Mean nearest-neighbour distance and surface energy of films with (110) faces, as calculated

The table below lists 13 films with (110) faces with their mean nearest-neighbour distance and surface energy. All of these values come from PET-OMat-S calculations run in UPET.

| crystal | crystal structure | film | mean nearest-neighbour distance (Å) | surface energy (J/m²) |
|---|---|---|---|---|
| TiSiGe(110) | F222 | 6.3 Å | 2.4732 | 1.47 |
| CoNiCu(110) | I4mm | 3.5 Å | 2.3803 | 2.13 |
| GaAs(110) | zinc blende | 4.0 Å | 2.4265 | 0.44 |
| LuSe(110) | rock salt | 3.9 Å | 2.7277 | 0.74 |
| FeRu2Pb(110) | Heusler | 4.4 Å | 2.5527 | 1.12 |
| Ta5As4(110) | I4/m | 13.8 Å | 2.6368 | 0.87 |
| Pb5TeS4(110) | I4/m | 20.1 Å | 2.8498 | 0.24 |
| TaCrO4(110) | I4_1md | 4.7 Å | 1.8969 | 1.11 |
| HfC(110) | rock salt | 9.8 Å | 2.2137 | 3.32 |
| InNi(110) | CsCl type | 11.0 Å | 2.6853 | 0.86 |
| AlCu(110) | P4/mmm | 3.9 Å | 2.6053 | 1.19 |
| GeSnSe2(110) | Cmc2_1 | 12.5 Å | 2.6486 | 0.18 |
| NiPtSi(110) | half-Heusler | 7.8 Å | 2.3609 | 1.48 |

In general, a larger mean nearest-neighbour distance comes with a lower surface energy in this table, with some exceptions. One pair that breaks the pattern is TiSiGe(110) and TaCrO4(110). The mean nearest-neighbour distance of TiSiGe(110) is 2.4732 Å and that of TaCrO4(110) is 1.8969 Å, yet the surface energy of TiSiGe(110), 1.47 J/m², is higher than the 1.11 J/m² of TaCrO4(110). Of all the crystals here, HfC(110) has the highest surface energy, at 3.32 J/m², and GeSnSe2(110) has the lowest, at 0.18 J/m².